## Computed values of elastic constant C13, maximum zone-centre phonon frequency without LO shift and longitudinal speed of sound for crystals that contain nickel

The following table contains calculated elastic constant C13, maximum zone-centre phonon frequency without LO shift and longitudinal speed of sound for 10 crystals that contain nickel. The calculations used PBEsol as implemented in VASP.

```
crystal   structure  C13 (GPa)  max. phonon at Γ, no LO shift (cm⁻¹)  longitudinal speed of sound (km/s)
NiAu2Sn      P4/mmm      130.9                                160.86                               3.541
NiBi      NiAs type       83.2                                218.87                               3.738
In2Ni3Au     P6/mmm       69.3                                247.15                               4.291
MnFeNiPt       P4mm      164.3                                265.55                               5.149
CoNiCu         I4mm      168.5                                278.61                               5.924
Ni3Se2          R32       69.2                                284.51                               5.066
NiRu3         P-6m2      171.7                                284.54                               6.654
ScNi2Ge2     I4/mmm      127.8                                285.28                               5.268
MnCoNi6      P4/mmm      170.1                                291.12                               6.246
TiNiSi4        R-3m       73.5                                418.65                               7.712
```

Crystals with a higher longitudinal speed of sound generally have a higher maximum zone-centre phonon frequency without LO shift as well. MnFeNiPt and Ni3Se2 are one exception. MnFeNiPt has the higher longitudinal speed of sound of the two, 5.149 km/s compared with 5.066 km/s, while its maximum zone-centre phonon frequency without LO shift, 265.55 cm⁻¹, is lower than that of Ni3Se2, 284.51 cm⁻¹. Of the crystals listed, TiNiSi4 has the highest maximum zone-centre phonon frequency without LO shift (418.65 cm⁻¹) and NiAu2Sn the lowest (160.86 cm⁻¹).